This table holds calculated density of states near the Fermi level, band gap and volume per atom for 14 crystals of space group R-3c. The method was PBEsol, and the program was VASP. Mean atomic mass is a property of the formula, not an output of the calculations.

```
crystal  mean atomic mass (u)  DOS within 0.2 eV of the Fermi level (states/eV per atom)  band gap (eV)  volume per atom (Å³)
Li2I3                   78.92                                                      0.973            0.0                28.502
MnBO3                   22.75                                                      0.254            0.0                 8.857
Mn2S3                   41.21                                                      0.560            0.0                14.308
Li2Cl3                  24.05                                                      1.102            0.0                18.364
NaMoO3                  33.39                                                      0.215            0.0                11.429
Ag2F3                   54.55                                                      1.075            0.0                14.953
LiBiSe3                 90.57                                                      0.521            0.0                24.065
NiAsO3                  36.32                                                      0.369            0.0                10.634
PdF3                    40.85                                                      0.720            0.0                13.120
Au2Br3                 126.73                                                      0.826            0.0                25.179
Co3C                    47.20                                                      1.151            0.0                 9.241
Li2Br3                  50.72                                                      1.029            0.0                22.204
ScTiO3                  28.16                                                      0.451            0.0                10.681
FeCS3                   32.81                                                      0.473            0.0                12.958
```

Top of the range in volume per atom: Li2I3, 28.502 Å³. Bottom: MnBO3, 8.857 Å³. In most cases, where the mean atomic mass is higher, the volume per atom is larger. The trend fails for Co3C against Li2Cl3. Mean atomic mass: 47.20 u and 24.05 u. Volume per atom: 9.241 Å³ and 18.364 Å³. The volume per atom of Co3C is smaller despite the higher mean atomic mass. Split the table by whether the crystals contain lithium. The 4 that do have a mean volume per atom of 23.284 Å³. The others have 13.136 Å³. Li2Cl3 18.364 Å³, Li2Br3 22.204 Å³, Li2I3 28.502 Å³. Here one element moves down its group, and the volume per atom rises each time.